We calculated the exciton binding energy, refractive index at 589 nm with excitons and energy of the first bright exciton of 13 crystals that contain niobium. The method was HSE06+BSE, and the program was VASP. The results are in the table. Before these calculations, the structures were relaxed with r2SCAN. No calculation was needed for the mean atomic mass. The formula fixed it.

```
crystal          binding energy of the lowest direct exciton (eV)  refractive index at 589 nm, with excitons  first bright exciton (eV)  mean atomic mass (u)
KNbO3 (R-3)                                                 1.336                                       2.07                      4.503                  36.0
NaNbO3 (R-3)                                                1.266                                       2.12                      4.564                  32.8
NbInO4 (P2/c)                                               0.545                                       2.33                      4.457                  45.3
Ca2Nb2O7 (C2/m)                                             1.585                                       1.98                      4.348                  34.4
YNbO4 (I4_1/a)                                              0.952                                       2.20                      4.897                  41.0
NbInO4 (C2/m)                                               1.036                                       2.16                      4.567                  45.3
NbAlO4 (P2/c)                                               0.709                                       2.30                      4.288                  30.6
ScNbO4 (I4_1/a)                                             0.676                                       2.37                      4.630                  33.6
YScNb2O8 (I-4)                                              0.714                                       2.29                      4.701                  37.3
AgNbO3 (R-3)                                                0.618                                       2.36                      3.305                  49.8
LiNbO3 (R-3)                                                0.995                                       2.21                      4.537                  29.6
YNbO4 (C2/m)                                                1.136                                       2.12                      4.417                  41.0
ScNbO4 (P2/c)                                               0.647                                       2.35                      4.646                  33.6
```

We saw a tendency in the table. Where the refractive index at 589 nm with excitons was higher, the exciton binding energy was mostly smaller. ScNbO4 (I4_1/a) went against this. Its refractive index at 589 nm with excitons was higher than that of NbInO4 (P2/c) (2.37 against 2.33). Yet its exciton binding energy was larger: 0.676 eV against 0.545 eV.

The 3 crystals that contain scandium had a mean exciton binding energy of 0.679 eV. The others averaged 1.018 eV. In LiNbO3 0.995 eV, NaNbO3 1.266 eV, KNbO3 1.336 eV, one element moved down its group. The exciton binding energy rose without a break. The largest exciton binding energy belonged to Ca2Nb2O7. It came to 1.585 eV. The smallest belonged to NbInO4 (P2/c), at 0.545 eV.